Calculations with r2SCAN in the unnamed code yield the change in volume per atom and maximum gap near the Fermi level of the 18 point defects in crystals that contain gallium in the table.

\begin{tabular}{lrrrr}
\hline
crystal & crystal structure & defect & change in volume (\%) & max. gap near the Fermi level (eV) \\
\hline
LuAlGa2O6 & R3 & Zn-doped, cell of 40 atoms & 1.637 & 3.733 \\
LaGaO3 & R-3c & Ge-doped, cell of 30 atoms & 1.671 & 3.162 \\
GaAlN2 & Cm & 11.1\% Sn & 3.184 & 2.800 \\
ZnGa2O4 & spinel & Bi-doped, cell of 28 atoms & 6.743 & 2.108 \\
Al4GaP5 & Imm2 & Si-doped, cell of 30 atoms & -1.190 & 1.802 \\
MnGa2Se4 & I-4 & Ag-doped, cell of 35 atoms & 0.117 & 1.681 \\
GaP & zinc blende & 3.7\% Bi & 1.778 & 1.619 \\
InGaZnO4 & R3m & Li-doped, cell of 28 atoms & 0.625 & 1.601 \\
Zn3Ga2Se6 & R3 & In-doped, cell of 33 atoms & 2.569 & 1.498 \\
ZnGa2SiAs4 & I-42m & Ge-doped, cell of 40 atoms & 0.888 & 0.997 \\
GaAlSb2 & I-42d & As-doped, cell of 32 atoms & -1.474 & 0.944 \\
AlGa2Sb3 & C222\_1 & 12.5\% Mg & 1.224 & 0.714 \\
Ga3InCu4O8 & P2/m & Sn-doped, cell of 32 atoms & 3.932 & 0.571 \\
GaAgSe2 & I-42d & Sb-doped, cell of 40 atoms & 0.939 & 0.567 \\
GaCdSbS & R3m & Ge-doped, cell of 28 atoms & 0.885 & 0.458 \\
GaCuSe2 & I-42d & 6.25\% Tl & 1.055 & 0.410 \\
GaAs & zinc blende & 6.25\% Sb & 3.115 & 0.394 \\
GaIn5N6 & P31m & Pb-doped, cell of 36 atoms & 1.277 & 0.353 \\
\hline
\end{tabular}

Of the crystals listed, Bi-doped ZnGa2O4 has the largest change in volume per atom, at 6.743 %, and As-doped GaAlSb2 the smallest change in volume per atom, at -1.474 %. In this table, the maximum gap near the Fermi level and the change in volume per atom show no clear connection.